**Calculated elastic constant C11 and elastic constant C12 of crystals that contain tin**

This table holds the elastic constant C11 and elastic constant C12 for 11 crystals that contain tin. None of it is measured: the numbers were computed with PET-OMat-S, using UPET 0.3.1.

```json
[
  {"crystal": "Si3SnC2 (I-4m2)", "C11 (GPa)": 234.19, "C12 (GPa)": 20.97},
  {"crystal": "Sn5TeSe2S2 (R-3m)", "C11 (GPa)": 77.08, "C12 (GPa)": 28.85},
  {"crystal": "TiSiSnC (P3m1)", "C11 (GPa)": 106.86, "C12 (GPa)": 48.38},
  {"crystal": "Mn3Rh3Sn2 (P4mm)", "C11 (GPa)": 138.96, "C12 (GPa)": 54.12},
  {"crystal": "Si2GeSnC2 (P3m1)", "C11 (GPa)": 185.41, "C12 (GPa)": 62.45},
  {"crystal": "NiAg2Sn (P3m1)", "C11 (GPa)": 87.23, "C12 (GPa)": 68.48},
  {"crystal": "Si4SnC5 (P3m1)", "C11 (GPa)": 391.50, "C12 (GPa)": 81.07},
  {"crystal": "CuAgAuSn (F-43m)", "C11 (GPa)": 73.76, "C12 (GPa)": 89.71},
  {"crystal": "NiSn (CsCl type)", "C11 (GPa)": 115.05, "C12 (GPa)": 97.88},
  {"crystal": "PtSn (NiAs type)", "C11 (GPa)": 149.97, "C12 (GPa)": 106.75},
  {"crystal": "LiNi2Sn (Heusler)", "C11 (GPa)": 112.18, "C12 (GPa)": 110.15}
]
```

The highest elastic constant C11 belongs to Si4SnC5, with 391.50 GPa, and the lowest elastic constant C11 to CuAgAuSn, with 73.76 GPa. Plotting the elastic constant C11 against the elastic constant C12 for this set gives no clear pattern. The 4 crystals that contain carbon have a mean elastic constant C11 of 229.49 GPa. The others average 107.75 GPa.